# The lattice parameter a and density of crystals of space group F-43m that contain tungsten, as calculated

For 8 crystals of space group F-43m that contain tungsten, the lattice parameter a and density were calculated with PBEsol, using GPAW 26.7.0, and are collected in the following table.

```
crystal    a (Å)  density (g/cm³)
ZnWO4       8.50            3.385
Na4WMoO8    9.09            4.416
BaSrMnWO6   8.07            7.067
NbCo4W      6.60           11.835
YTaW4       7.58           15.327
ZrHfW4      7.56           15.445
TaNbW4      7.43           16.352
TaReW2      6.32           19.306
```

The lattice parameter a and the density broadly run in opposite directions: the crystals with a larger lattice parameter a mostly have a lower density. An exception is seen with ZrHfW4 and NbCo4W: ZrHfW4 has the larger lattice parameter a (7.56 Å against 6.60 Å), yet its density (15.445 g/cm³) is higher than that of NbCo4W (11.835 g/cm³). Averaged over the 3 crystals that contain oxygen, the lattice parameter a comes to 8.55 Å. The other crystals give a mean of 7.10 Å.